Below are 11 films with (001) faces. For each one, unnamed-code calculations at the PBEsol level give the work function and mean nearest-neighbour distance shown.

| crystal | crystal structure | film | work function (eV) | mean nearest-neighbour distance (Å) |
|---|---|---|---|---|
| MgHg2(001) | C2/m | 6.8 Å | 4.046 | 3.0156 |
| TiSe(001) | Pnma | 12.3 Å | 4.034 | 2.4998 |
| YP(001) | rock salt | 14.0 Å | 4.130 | 2.7695 |
| LiAlSi(001) | P4/nmm | 13.2 Å | 3.136 | 2.6200 |
| TiC(001) | rock salt | 8.6 Å | 4.504 | 2.1041 |
| CoPdSi2(001) | P2_1 | 13.8 Å | 4.913 | 2.3296 |
| TiSi(001) | Pnma | 9.9 Å | 4.138 | 2.4485 |
| LaMnSi2(001) | Cmcm | 6.0 Å | 3.619 | 2.5229 |
| WMoC(001) | P2_12_12 | 6.0 Å | 4.453 | 2.0650 |
| NiB(001) | Cmcm | 8.9 Å | 5.288 | 1.9264 |
| PtBi2(001) | Pa-3 | 6.7 Å | 4.225 | 2.6860 |

As the mean nearest-neighbour distance rises, the work function tends to fall. MgHg2(001) and LiAlSi(001) go against the tendency. The mean nearest-neighbour distance of MgHg2(001) is larger (3.0156 Å, compared with 2.6200 Å), and still its work function is larger: 4.046 eV compared with 3.136 eV. Compare YP(001) and LaMnSi2(001) as well. Of the two, YP(001) shows the larger mean nearest-neighbour distance, 2.7695 Å against 2.5229 Å, and still its work function of 4.130 eV is larger than the 3.619 eV of LaMnSi2(001).